Using VASP and r2SCAN, we determined the effective hole mass, effective electron mass and mean nearest-neighbour distance of 9 crystals that contain oxygen. The table summarizes these results.

```
crystal      structure  hole mass (mₑ)  electron mass (mₑ)  mean nearest-neighbour distance (Å)
Mg4SiSnO8         P3m1            3.63                0.45                                1.857
Ga8GeSnO16         P-1            3.25                0.27                                1.872
Hf2SiSnO8         Pmmm            2.16                0.48                                1.954
MgZnO2           P-4m2            0.92                0.29                                1.967
Mg2Zn3O5          Imm2            1.24                0.28                                1.968
MgZn6CdO8           Cm            0.76                0.20                                1.983
CsLiTeO4           I-4            2.70                0.72                                2.019
ScAgO2            R-3m            0.72                0.59                                2.086
Ag2HgSiSe3O         Cm            0.58                0.17                                2.166
```

In general, a larger mean nearest-neighbour distance went together with a smaller effective hole mass, although not in every case. The comparison of CsLiTeO4 with MgZnO2 ran counter to this: a mean nearest-neighbour distance of 2.019 Å against 1.967 Å came with an effective hole mass of 2.70 mₑ against 0.92 mₑ, so the effective hole mass of CsLiTeO4 was larger. A mean effective hole mass of 3.01 mₑ was found for the 3 crystals that contain tin, and one of 1.15 mₑ for the rest. The calculations did not show that all of the crystals can be prepared. Some of them exist only on paper.